## Minimum direct gaps for a set of crystals that contain tin

Listed below are the minimum direct gaps of 10 crystals that contain tin, as calculated in VASP 6.6.1 with r2SCANh. Prior to these calculations, the crystal structures were relaxed with PBE+D3(BJ). The column for the mean atomic mass is derived from the formula of each crystal rather than from the calculations.

```
crystal	structure	mean atomic mass (u)	minimum direct gap (eV)
SnCl4	P2/c	52.10	3.552
SnS2	CdI2 type	60.94	2.740
SnS2	P6_3mc	60.94	2.289
SnS2	Fd-3m	60.94	2.065
SnSe2	CdI2 type	92.22	1.719
SnSeS	P3m1	76.58	1.550
PtSn3Se3S5	Pm	79.04	1.428
GeSn3Se3S5	Pm	68.83	1.333
Sn2CO2	I-4m2	56.29	1.191
SnS2	Pa-3	60.94	0.196
```

Of the crystals in the table, SnCl4 has the largest minimum direct gap (3.552 eV) and SnS2 (Pa-3) the smallest (0.196 eV). For the crystals considered here, the minimum direct gap and the mean atomic mass vary largely independently of each other.